Calculations with PBEsol in SIESTA 5.4.2 were carried out for 6 films that contain oxygen, and the resulting ionisation energy, band gap and electron affinity are tabulated below. All structures had been relaxed with PBE before the values were calculated.

| crystal | crystal structure | film | ionisation energy (eV) | band gap (eV) | electron affinity (eV) |
|---|---|---|---|---|---|
| ZrHfO4(001) | P2_1 | 10.6 Å | 4.11 | 3.125 | 0.98 |
| Sr2ZnWO6(010) | P2_1/c | 8.5 Å | 5.43 | 2.148 | 3.28 |
| MgScGaO4(11-20) | R3m | 8.3 Å | 5.69 | 3.058 | 2.64 |
| Al4GeO8(001) | C2/m | 22.9 Å | 6.71 | 1.781 | 4.92 |
| CaWO4(001) | I4_1/a | 8.6 Å | 7.46 | 3.836 | 3.62 |
| GeSnO4(010) | P2_1/c | 7.0 Å | 7.91 | 1.501 | 6.41 |

A tendency is seen for the electron affinity to be smaller in crystals whose band gap is larger. CaWO4(001) does not follow this tendency. Compared with MgScGaO4(11-20), it has the larger band gap (3.836 eV against 3.058 eV), but the larger electron affinity (3.62 eV against 2.64 eV). CaWO4(001) has the largest band gap of the table, 3.836 eV, and GeSnO4(010) the smallest, 1.501 eV.